The surface energy and work function of films with (11-20) faces

The table lists the surface energy and work function of 12 films with (11-20) faces, all calculated with PBE in GPAW.

| crystal | crystal structure | film | surface energy (J/m²) | work function (eV) |
|---|---|---|---|---|
| HfMoN2(11-20) | P-6m2 | 8.9 Å | 2.056 | 4.0 |
| Hf(11-20) | hcp | 6.4 Å | 1.855 | 3.2 |
| Ti4PdSi(11-20) | P-6m2 | 4.5 Å | 1.790 | 4.0 |
| ZrTiGe2(11-20) | R-3m | 5.7 Å | 1.749 | 4.3 |
| AlNiCu(11-20) | P3m1 | 4.0 Å | 1.559 | 4.4 |
| HfAl(11-20) | WC type | 6.1 Å | 1.401 | 3.3 |
| AuPd(11-20) | R-3m | 5.7 Å | 1.262 | 5.1 |
| Al(11-20) | hcp | 7.1 Å | 0.996 | 4.1 |
| InAg3(11-20) | P-6m2 | 4.6 Å | 0.664 | 4.3 |
| GaAg2Sn(11-20) | P-6m2 | 6.5 Å | 0.315 | 4.3 |
| ZrHfSe4(11-20) | R-3m | 7.5 Å | 0.280 | 4.8 |
| ZnPtAs2(11-20) | R3m | 8.2 Å | 0.195 | 4.8 |

AuPd(11-20) has the largest work function in the table, 5.1 eV, and Hf(11-20) has the smallest, at 3.2 eV. The work function and the surface energy tend to move in opposite directions: a larger work function usually comes with a lower surface energy. The tendency does not hold for AlNiCu(11-20) and Al(11-20). The work function of AlNiCu(11-20) is larger (4.4 eV against 4.1 eV), but its surface energy is higher (1.559 J/m² against 0.996 J/m²).